### Calculated effective electron mass, band gap and density of crystals of space group P-3m1

Below are 11 crystals of space group P-3m1. Their effective electron mass, band gap and density come from calculations with PBE in VASP.

```
crystal       electron mass (mₑ)  band gap (eV)  density (g/cm³)
SrZn2N2                    0.072           0.43              5.9
Mg3SeS2                    0.323           1.95              3.2
BaSr2MgGe2O8               0.381           3.70              5.0
Ba3ZrHf2O9                 0.492           3.37              7.4
Y3ScO6                     0.502           3.35              4.5
BaSrMg4P4                  0.510           1.18              3.0
Ba3SrMn4O12                0.682           0.54              5.9
MgMnSe2                    0.739           0.33              4.8
MgPb2F6                    0.760           4.57              6.5
LiInTl2Cl6                 0.904           3.56              4.3
Gd2SeO2                    1.624           1.34              7.7
```

Gd2SeO2 has the largest effective electron mass in the table, at 1.624 mₑ. SrZn2N2 has the smallest effective electron mass, at 0.072 mₑ. There is no clear trend between density and effective electron mass in this set of crystals. Taking only the 3 crystals that contain selenium, the mean effective electron mass is 0.895 mₑ. Taking all the others, it is 0.538 mₑ.

These results say nothing about whether the crystals can be made. Some of them exist only on paper.